### Results for single layers: effective electron mass and mean nearest-neighbour distance

For 8 single layers, the effective electron mass and mean nearest-neighbour distance were computed at the PBEsol level in VASP and are listed here.

```
crystal         electron mass (mₑ)  mean nearest-neighbour distance (Å)
As2Se2S                        0.8                                 2.33
PbCl2                          0.4                                 2.89
AlCl3                          1.3                                 2.32
ScSb3Te2Se4                    0.2                                 2.78
Al3GaIn2Te2Se4                 0.5                                 2.53
Mo2TeSe2S                      1.1                                 2.48
CdBiSe2Cl                      0.2                                 2.57
Bi5SbTe8Se                     0.1                                 3.04
```

The effective electron mass and the mean nearest-neighbour distance mostly moved in opposite directions: where the effective electron mass was larger, the mean nearest-neighbour distance was usually smaller. The trend did not hold for PbCl2 and CdBiSe2Cl: PbCl2 had the larger effective electron mass (0.4 mₑ, against 0.2 mₑ for CdBiSe2Cl), but its mean nearest-neighbour distance, 2.89 Å, was larger than that of CdBiSe2Cl, 2.57 Å. The mean nearest-neighbour distance ranged from 2.32 Å for AlCl3 to 3.04 Å for Bi5SbTe8Se.